This table gives the minimum direct gap and surface energy of 13 films with (100) faces. All values were calculated with PBE using SIESTA.

| crystal | crystal structure | film | minimum direct gap (eV) | surface energy (J/m²) |
|---|---|---|---|---|
| YSc5N6(100) | C2/m | 9.7 Å | 0.689 | 2.71 |
| Sc5InN6(100) | C2/m | 9.6 Å | 0.945 | 2.66 |
| SrHfO3(100) | I4/mcm | 11.6 Å | 3.941 | 1.26 |
| SrCaTi2O6(100) | I-42m | 8.2 Å | 2.400 | 1.02 |
| AlB2N3(100) | I-4m2 | 5.4 Å | 2.838 | 1.00 |
| Sr2HfTiO6(100) | I4/m | 5.7 Å | 3.496 | 0.98 |
| SrTiO3(100) | I4/mcm | 5.6 Å | 3.060 | 0.90 |
| HfTiO4(100) | Pmma | 3.9 Å | 2.918 | 0.71 |
| Zr2SiSnO8(100) | I-4m2 | 10.2 Å | 2.674 | 0.59 |
| GaInO3(100) | C2/m | 12.9 Å | 1.550 | 0.46 |
| NbSi2BiO8(100) | I-4m2 | 10.3 Å | 1.810 | 0.45 |
| Na5Br4Cl(100) | I4/mmm | 6.3 Å | 3.436 | 0.34 |
| MgCd4Te5(100) | Imm2 | 7.0 Å | 1.796 | 0.28 |

In this table I see no clear relation between the surface energy and the minimum direct gap. The 3 crystals that contain hafnium have a mean minimum direct gap of 3.452 eV, compared with 2.120 eV for the others. SrHfO3(100) has the largest minimum direct gap in the table, at 3.941 eV, while the smallest minimum direct gap, 0.689 eV, belongs to YSc5N6(100).